Computed values of maximum gap near the Fermi level and maximum atomic spin moment for point defects in crystals that contain silicon

Listed here are 7 point defects in crystals that contain silicon together with their maximum gap near the Fermi level and maximum atomic spin moment, each calculated with LDA in GPAW. Prior to these calculations, all structures had been relaxed using PBEsol.

```json
[
  {"crystal": "Sc2Si2O7", "crystal structure": "C2/m", "defect": "16.7% Mg", "max. gap near the Fermi level (eV)": 4.257, "max. spin moment of an atom (μB)": 0.150},
  {"crystal": "SiO2", "crystal structure": "P3_221", "defect": "16.7% N", "max. gap near the Fermi level (eV)": 4.248, "max. spin moment of an atom (μB)": 0.283},
  {"crystal": "MgSiN2", "crystal structure": "I-42d", "defect": "25% Al", "max. gap near the Fermi level (eV)": 3.334, "max. spin moment of an atom (μB)": 0.077},
  {"crystal": "Si2GeO6", "crystal structure": "C2", "defect": "16.7% N", "max. gap near the Fermi level (eV)": 3.328, "max. spin moment of an atom (μB)": 0.295},
  {"crystal": "SiGeN2O", "crystal structure": "Cm", "defect": "Ge vacancy, cell of 29 atoms", "max. gap near the Fermi level (eV)": 2.841, "max. spin moment of an atom (μB)": 0.395},
  {"crystal": "Si3N4", "crystal structure": "I-43d", "defect": "C-doped, cell of 28 atoms", "max. gap near the Fermi level (eV)": 2.486, "max. spin moment of an atom (μB)": 0.224},
  {"crystal": "SiC", "crystal structure": "wurtzite", "defect": "C vacancy, cell of 47 atoms", "max. gap near the Fermi level (eV)": 1.807, "max. spin moment of an atom (μB)": 0.001}
]
```

The largest maximum gap near the Fermi level in the table belongs to Sc2Si2O7 with 16.7% Mg, at 4.257 eV. The smallest belongs to the C vacancy in SiC, at 1.807 eV. No clear relation between the maximum gap near the Fermi level and the maximum atomic spin moment is apparent in this table.